With PBEsol in VASP, we calculate the mean nearest-neighbour distance and band gap of 6 crystals that contain tellurium and list them below. We obtain the mean atomic mass from the formula alone, not from the calculations.

```
crystal           mean atomic mass (u)  mean nearest-neighbour distance (Å)  band gap (eV)
Al4TeSeS2 (Fmm2)                 47.33                               2.5094          0.000
RuSbTe (P2_1/c)                 116.81                               2.6031          0.678
Zn3CdTe4 (Pmm2)                 102.37                               2.6522          0.995
Zn3HgTe4 (Cm)                   113.39                               2.6523          0.572
Na6TeC (R-3m)                    34.69                               2.7306          0.000
Na2Sb2Te3Se (Pm)                 93.91                               2.9930          0.661
```

The band gap and the mean atomic mass mostly go up together in this table. Zn3CdTe4 and RuSbTe break the tendency. The band gap is larger for Zn3CdTe4 (0.995 eV, against 0.678 eV), while the mean atomic mass is lower for Zn3CdTe4 (102.37 u, against 116.81 u).

Measured band gaps are usually larger than those that PBEsol gives.